Using the unnamed code with r2SCAN+D3(BJ), I obtained Young's modulus, elastic constant C11, mean nearest-neighbour distance and elastic constant C12 for 10 crystals of three elements. These are listed in the table.

```
crystal   structure  Young's modulus (GPa)  C11 (GPa)  mean nearest-neighbour distance (Å)  C12 (GPa)
Ga2TeSe         R3m                     45       90.0                               2.4955      22.19
Sc3In2N5     I4/mmm                    341      410.7                               2.2360      82.30
GaAlN2         R-3m                    474      593.1                               2.0443     130.07
PtTeSe        P-3m1                     81      171.8                               2.6128      56.67
ZrTeSe        P-3m1                     51       90.0                               2.7769      18.50
SrCa2F6      I4/mmm                    106      135.9                               2.3801      68.51
Sc2Zr2O7      Fd-3m                    227      348.3                               2.0998      98.93
Zn3TeS2       I-4m2                     81      122.2                               2.3931      31.95
La2ReO5        P4/n                    154      244.9                               2.0898     118.15
NaTaO3          R-3                    121      236.7                               1.9962     115.64
```

The highest elastic constant C12 in the table belongs to GaAlN2 (130.07 GPa), the lowest to ZrTeSe (18.50 GPa). As a rule, the elastic constant C12 is lower where the mean nearest-neighbour distance is larger, though not in every case. This does not hold for GaAlN2 and NaTaO3. Although GaAlN2 has the larger mean nearest-neighbour distance (2.0443 Å against 1.9962 Å), its elastic constant C12 of 130.07 GPa is higher than that of NaTaO3, 115.64 GPa. Among the entries, 4 crystals contain tellurium. Their mean elastic constant C12 comes to 32.33 GPa, while the remaining crystals give 102.27 GPa.